The table below lists the mean nearest-neighbour distance and minimum direct gap of 8 crystals that contain tin, as calculated with r2SCAN+D3(BJ)-ATM in the unnamed plane-wave code.

| crystal | structure | mean nearest-neighbour distance (Å) | minimum direct gap (eV) |
|---|---|---|---|
| SiSn | wurtzite | 2.59 | 0.5 |
| ZrSn3S8 | R-3m | 2.57 | 1.1 |
| SnS2 | P6_3mc | 2.57 | 1.9 |
| SrCdSn2P4 | I-4 | 2.57 | 0.5 |
| Ba3Ti2SnO9 | P4/mmm | 2.16 | 2.4 |
| HfSn3O8 | C222 | 2.05 | 3.3 |
| SnO2 | I-42d | 1.94 | 2.9 |
| Mg3CdSiSnO8 | R3m | 1.88 | 2.7 |

- Of the crystals listed, SiSn has the largest mean nearest-neighbour distance (2.59 Å), while Mg3CdSiSnO8 has the smallest mean nearest-neighbour distance (1.88 Å).
- If the crystals are compared pairwise, the one with the larger minimum direct gap mostly has the smaller mean nearest-neighbour distance.
- Exceptions do occur. For HfSn3O8, a minimum direct gap of 3.3 eV is found together with a mean nearest-neighbour distance of 2.05 Å, and for Mg3CdSiSnO8, a minimum direct gap of 2.7 eV together with a mean nearest-neighbour distance of 1.88 Å. Thus HfSn3O8 has the larger minimum direct gap, but its mean nearest-neighbour distance is larger.